Point defects in crystals that contain carbon, with calculated distance to the site's neighbours, substitution energy and change in volume per atom

The table lists 18 point defects in crystals that contain carbon with their distance to the site's neighbours, substitution energy and change in volume per atom. All values were calculated with PET-OMat-S in UPET.

| crystal | crystal structure | defect | mean distance to neighbours (Å) | substitution energy (eV) | change in volume (%) |
|---|---|---|---|---|---|
| HfTiC2 | R-3m | N-doped, cell of 28 atoms | 2.2534 | −2.290 | −0.4 |
| Si3GeSnC3 | P3m1 | B-doped, cell of 32 atoms | 2.0829 | −0.940 | 1.1 |
| Ta2Nb3C5 | R-3m | Zr-doped, cell of 40 atoms | 2.2883 | −0.786 | 0.7 |
| Si2Ge2SnC | P3m1 | Al-doped, cell of 24 atoms | 2.1740 | −0.699 | −2.3 |
| Zr5Sn2C3 | R-3m | S-doped, cell of 30 atoms | 2.5076 | −0.590 | 2.0 |
| NbSiC2 | P3m1 | Sc-doped, cell of 32 atoms | 2.1640 | −0.496 | 0.6 |
| ZrNb2CN2 | Immm | Sc-doped, cell of 30 atoms | 2.2588 | −0.440 | −0.5 |
| Ge3C | P3m1 | N-doped, cell of 36 atoms | 2.1883 | −0.316 | 1.0 |
| SiC7 | P-42m | H-doped, +0.8% biaxial strain in the (001) plane, cell of 32 atoms | 1.7554 | 0.312 | −1.1 |
| Ti3AlC | Pm-3m | Hf-doped, cell of 40 atoms | 2.1753 | 0.326 | 1.0 |
| SiGe6C | P3m1 | Ga-doped, cell of 32 atoms | 2.4119 | 0.335 | 0.6 |
| Si6Ge5C | Cm | Sn-doped, cell of 36 atoms | 2.5784 | 0.487 | 2.2 |
| Zr2CS | P6_3/mmc | B-doped, cell of 32 atoms | 2.3656 | 0.628 | 0.7 |
| SiSnC2 | P3m1 | Ga-doped, cell of 32 atoms | 2.0997 | 1.308 | 1.3 |
| Al4C3 | R-3m | Ge-doped, cell of 28 atoms | 2.0113 | 1.663 | 0.1 |
| SiC | zinc blende | Ga-doped, cell of 32 atoms | 2.0199 | 2.292 | 1.5 |
| HfTi2CN2 | P3m1 | W-doped, cell of 24 atoms | 2.2073 | 2.585 | −1.4 |
| MoSiC2 | P6_3mc | Sb-doped, cell of 32 atoms | 2.1160 | 2.876 | 3.0 |

Among these crystals, the distance to the site's neighbours is largest for Sn-doped Si6Ge5C (2.5784 Å). It is smallest for H-doped SiC7 (1.7554 Å). No clear link between the substitution energy and the distance to the site's neighbours appears in these data.